Calculated volume per atom, density, band gap and formation energy of crystals of space group Cc

This table gives volume per atom, density, band gap and formation energy for 8 crystals of space group Cc. None of these values are measured. They come from r2SCAN calculations carried out in the unnamed plane-wave code. These results do not establish that every crystal listed can be made. Some exist only as computed structures.

```
crystal	volume per atom (Å³)	density (g/cm³)	band gap (eV)	formation energy (eV/atom)
YPd3I2N2	22.64	6.327	0.0	-0.2673
AlGa2Cd3Bi3Te3	33.65	6.224	0.0	-0.2702
BaSrIn2O5	16.30	6.050	1.5	-2.3415
CuGe2As3	21.96	5.463	0.0	-0.0687
SiGe5N8	12.02	4.966	3.3	-0.3493
MgCd2Se3	27.95	4.814	1.7	-0.9965
Si2Ge3Sn	23.47	4.632	0.7	0.0417
Ca2MgN2	16.11	2.730	1.4	-0.8562
```

Crystals with a higher formation energy mostly have a smaller band gap, though this is a tendency and not a strict rule. The trend does not hold for SiGe5N8 and BaSrIn2O5. The formation energy is -0.3493 eV/atom for SiGe5N8 and -2.3415 eV/atom for BaSrIn2O5, while the band gap is 3.3 eV and 1.5 eV respectively, so the band gap of SiGe5N8 is larger.